We calculated distance to the site's neighbours, change in volume per atom and substitution energy for 11 point defects in crystals that contain cadmium. The method was PET-OMAD-S and the program was UPET 0.3.1. The results are collected in the table below.

\begin{tabular}{lrrrrr}
\hline
crystal & crystal structure & defect & mean distance to neighbours (Å) & change in volume (\%) & substitution energy (eV) \\
\hline
Li6Tl5Cd & P3m1 & Ge-doped, cell of 36 atoms & 3.0669 & -1.229 & 0.00 \\
Cd8Au5 & I-43m & Ag-doped, cell of 26 atoms & 3.0179 & 0.024 & 0.14 \\
CdS & zinc blende & Te-doped, cell of 32 atoms & 2.8412 & 1.813 & 2.88 \\
Zn4Cd2Te3S3 & Cm & I-doped, cell of 36 atoms & 2.8250 & 0.559 & 0.05 \\
CdSbS2Br & C2/m & Bi-doped, cell of 30 atoms & 2.8244 & 2.414 & 0.69 \\
ZnCdTe2 & P-4m2 & Hg-doped, cell of 32 atoms & 2.8124 & 1.311 & 0.52 \\
CdZnS2 & P3m1 & Te-doped, cell of 36 atoms & 2.6426 & 2.043 & 0.75 \\
Zn3CdSe4 & P-43m & In-doped, cell of 32 atoms & 2.6016 & 0.728 & 0.46 \\
CdSnS3 & R32 & Zn-doped, cell of 40 atoms & 2.5817 & -1.171 & -0.06 \\
TiCd2SnO6 & R3 & In-doped, cell of 40 atoms & 2.2145 & -0.504 & -0.65 \\
Zn2CdO3 & P3m1 & In-doped, cell of 24 atoms & 2.0884 & 0.414 & -0.77 \\
\hline
\end{tabular}

For the change in volume per atom, the two ends of the range are Bi-doped CdSbS2Br and Ge-doped Li6Tl5Cd. Bi-doped CdSbS2Br sits at the top with 2.414 %, and Ge-doped Li6Tl5Cd sits at the bottom with -1.229 %. Compare the columns for change in volume per atom and substitution energy. Where the change in volume per atom is larger, the substitution energy is mostly higher too. Not every pair fits. Compare In-doped Zn2CdO3 (change in volume per atom 0.414 %, substitution energy -0.77 eV) with Ge-doped Li6Tl5Cd (change in volume per atom -1.229 %, substitution energy 0.00 eV). The change in volume per atom is larger for In-doped Zn2CdO3, and yet the substitution energy is lower. All defects here carry no charge, and their energies refer to atoms exchanged with the pure elements.